# Notes on crystals of four elements: density and mean nearest-neighbour distance

We look at 9 crystals of four elements in this table. The density and mean nearest-neighbour distance were calculated with MACE-MPA-0, using MACE 0.3.16. No calculation is behind the mean atomic mass. You can read it off the formula.

| crystal | structure | mean atomic mass (u) | density (g/cm³) | mean nearest-neighbour distance (Å) |
|---|---|---|---|---|
| Ti2W2SiGe | P4mm | 94 | 9.861 | 2.58 |
| YBiH2O4 | Pm | 45 | 6.186 | 1.65 |
| NiIrSiGe | Pmn2_1 | 88 | 10.309 | 2.41 |
| HfTiNb2O8 | Pmmm | 45 | 6.191 | 2.04 |
| Co2NiPtB4 | Pm | 52 | 9.939 | 1.98 |
| TaNbAsP | Imm2 | 95 | 9.546 | 2.54 |
| ZrTa2SiC2 | P-3m1 | 84 | 10.106 | 2.30 |
| KScSn2O6 | Amm2 | 42 | 5.004 | 2.11 |
| NiIrRu2Ge2 | P-4m2 | 100 | 11.778 | 2.45 |

Compare the mean atomic mass with the mean nearest-neighbour distance. On the whole, a higher mean atomic mass comes with a larger mean nearest-neighbour distance. Compare Co2NiPtB4 with KScSn2O6. The mean atomic mass is 52 u for Co2NiPtB4 and 42 u for KScSn2O6. By the tendency, you would expect the opposite of what we find: the mean nearest-neighbour distance of Co2NiPtB4 is smaller, 1.98 Å against 2.11 Å. The mean nearest-neighbour distance spans a range from 1.65 Å for YBiH2O4 to 2.58 Å for Ti2W2SiGe.